# Distance to the site's neighbours and change in volume per atom of point defects in crystals that contain boron

This table contains 6 point defects in crystals that contain boron together with their distance to the site's neighbours and change in volume per atom, each calculated with MACE-MPA-0 as implemented in MACE 0.3.16.

| crystal | crystal structure | defect | mean distance to neighbours (Å) | change in volume (%) |
|---|---|---|---|---|
| ZrBN2Cl | I-4m2 | C-doped, cell of 25 atoms | 1.43 | 2.975 |
| ScTaB4 | Pmmm | 25% P | 1.96 | 12.860 |
| GaB2P3 | I-4m2 | Si-doped, cell of 30 atoms | 1.98 | 0.067 |
| Co2B | I4/mcm | 25% C | 2.10 | -1.334 |
| VB2 | P6/mmm | 25% W | 2.34 | 2.951 |
| SiPbB2O6 | R-3 | In-doped, cell of 40 atoms | 2.47 | -2.408 |

Of the crystals in the table, ScTaB4 with 25% P has the largest change in volume per atom (12.860 %) and In-doped SiPbB2O6 the smallest change in volume per atom (-2.408 %). The change in volume per atom tends to decrease as the distance to the site's neighbours increases: crystals whose distance to the site's neighbours is larger mostly have a smaller change in volume per atom. One deviation concerns ScTaB4 with 25% P and C-doped ZrBN2Cl: with 1.96 Å against 1.43 Å, ScTaB4 with 25% P has the larger distance to the site's neighbours, yet its change in volume per atom, 12.860 %, is larger than the 2.975 % of C-doped ZrBN2Cl. With distance to the site's neighbours values of 1.96 Å and 1.98 Å, ScTaB4 with 25% P and Si-doped GaB2P3 are nearly identical in this respect, yet their change in volume per atom values, 12.860 % and 0.067 %, differ clearly.